Calculated densities of crystals that contain indium

The following table gives calculated values for 9 crystals that contain indium: the densities, obtained with LDA in VASP 6.6.1. The mean atomic mass in the table is fixed by the formula of each crystal, so no calculation is needed for it.

| crystal | structure | mean atomic mass (u) | density (g/cm³) |
|---|---|---|---|
| In2Sn | antifluorite | 116.12 | 6.6 |
| Al2GaInB2Sb6 | C2 | 82.56 | 5.4 |
| InAlN2 | R3m | 42.45 | 5.6 |
| Al3In3SbP5 | Cm | 58.50 | 4.1 |
| In3As2P | I-4m2 | 87.55 | 5.5 |
| GaIn3SbP3 | R3m | 78.61 | 5.1 |
| LiIn2Ru | Heusler | 84.41 | 8.7 |
| Al2In2As3P | Pm | 67.42 | 4.6 |
| In3CoAu | P3m1 | 120.07 | 10.7 |

The mean atomic mass mostly follows the density: crystals with a higher density generally show a higher mean atomic mass. Compare InAlN2 with GaIn3SbP3: the density is higher for InAlN2 (5.6 g/cm³) than for GaIn3SbP3 (5.1 g/cm³), while the mean atomic mass of InAlN2 (42.45 u) is lower than that of GaIn3SbP3 (78.61 u). This is an exception to the tendency. With a volume per atom of 25.45 Å³, the atoms of GaIn3SbP3 are spread more widely than those of InAlN2 at 12.62 Å³. This is why GaIn3SbP3 is the less dense of the two even though its atoms are heavier. Although InAlN2 and In3As2P are nearly equal in density, 5.6 g/cm³ against 5.5 g/cm³, they differ clearly in mean atomic mass, 42.45 u against 87.55 u. Averaged over the 4 crystals that contain phosphorus, the density comes to 4.8 g/cm³, compared with 7.4 g/cm³ for the rest.